### Computed ionisation energy, minimum direct gap and electron affinity across films with (110) faces

This table gives the ionisation energy, minimum direct gap and electron affinity of 6 films with (110) faces as calculated with PBEsol in GPAW.

```
crystal	crystal structure	film	ionisation energy (eV)	minimum direct gap (eV)	electron affinity (eV)
SiS2(110)	I-42d	13.6 Å	6.7	2.45	4.356
Si(110)	diamond	5.8 Å, H-capped	4.8	1.39	3.444
LiI(110)	rock salt	10.5 Å	5.7	3.57	2.103
AlSb(110)	zinc blende	17.4 Å	4.9	1.17	4.271
CdGeAs2(110)	I-42d	16.8 Å	5.0	0.53	4.423
LiH(110)	rock salt	7.0 Å	4.1	2.69	1.371
```

Crystals with a larger electron affinity tend to have a smaller minimum direct gap. Compare SiS2(110) with Si(110): although SiS2(110) has the larger electron affinity, 4.356 eV as opposed to 3.444 eV, its minimum direct gap (2.45 eV) is larger than that of Si(110) (1.39 eV). The largest minimum direct gap in this set belongs to LiI(110) (3.57 eV) and the smallest to CdGeAs2(110) (0.53 eV).